Crystals of space group Pmc2_1: formation energy and mean nearest-neighbour distance

Below you'll find formation energy and mean nearest-neighbour distance for 11 crystals of space group Pmc2_1. These are calculated values. I used VASP 6.6.1 with PBE. The calculations say nothing about whether each crystal can be made. Some of them exist only on paper.

\begin{tabular}{lrr}
\hline
crystal & formation energy (eV/atom) & mean nearest-neighbour distance (Å) \\
\hline
CoNiGe2 & -0.275 & 2.3444 \\
GaInAsP & -0.290 & 2.4610 \\
CoPtGe2 & -0.371 & 2.4005 \\
Ta2NbP3 & -0.512 & 2.4888 \\
PdRuSi2 & -0.606 & 2.4252 \\
TiVCo2Si2 & -0.706 & 2.3585 \\
MgZnSn2O6 & -1.754 & 2.0461 \\
NbGaO4 & -2.254 & 1.9428 \\
NbWO5 & -2.295 & 1.8520 \\
TaVO5 & -2.504 & 1.7912 \\
HfSiO4 & -3.055 & 1.7342 \\
\hline
\end{tabular}

The mean nearest-neighbour distance ranges from 1.7342 Å for HfSiO4 to 2.4888 Å for Ta2NbP3. If you sort by mean nearest-neighbour distance, the formation energy mostly rises along with it. A larger mean nearest-neighbour distance tends to mean a higher formation energy. The trend breaks for Ta2NbP3 and CoNiGe2. Their mean nearest-neighbour distances are 2.4888 Å and 2.3444 Å, their formation energies −0.512 eV/atom and −0.275 eV/atom. So Ta2NbP3 has the larger mean nearest-neighbour distance but a lower formation energy.